## Volume per atom and bulk modulus of crystals that contain silver: calculated values

For 11 crystals that contain silver, the volume per atom and bulk modulus were calculated with optB88-vdW using SIESTA 5.4.2, and the values are given below.

\begin{tabular}{lrr}
\hline
crystal & volume per atom (Å³) & bulk modulus (GPa) \\
\hline
Cs2AgBiBr6 (Fm-3m) & 37.09 & 25.05 \\
Li2AgI3 (Cmc2\_1) & 34.27 & 18.36 \\
BaAgAs (P-6m2) & 28.15 & 52.03 \\
Mg2InAgSe4 (I-42m) & 27.91 & 47.60 \\
AgBiCl4 (C2/m) & 26.56 & 26.38 \\
Ag3Bi (Cu3Au type) & 21.20 & 76.06 \\
LiMgAgSn (F-43m) & 19.29 & 53.94 \\
MgAg (CsCl type) & 18.33 & 65.13 \\
CoAg3 (Cu3Au type) & 16.32 & 102.90 \\
ZnAgPt2 (Pmmm) & 15.75 & 159.01 \\
Li5AgSO2 (P4/mmm) & 13.62 & 50.59 \\
\hline
\end{tabular}

The smallest volume per atom was calculated for Li5AgSO2 and the largest for Cs2AgBiBr6, with values of 13.62 Å³ and 37.09 Å³ respectively. Crystals with a larger volume per atom tend to have a lower bulk modulus. Against the trend, a larger volume per atom is found for Ag3Bi than for Li5AgSO2 (21.20 Å³ and 13.62 Å³), whereas the bulk modulus of Ag3Bi is higher: 76.06 GPa, compared with 50.59 GPa.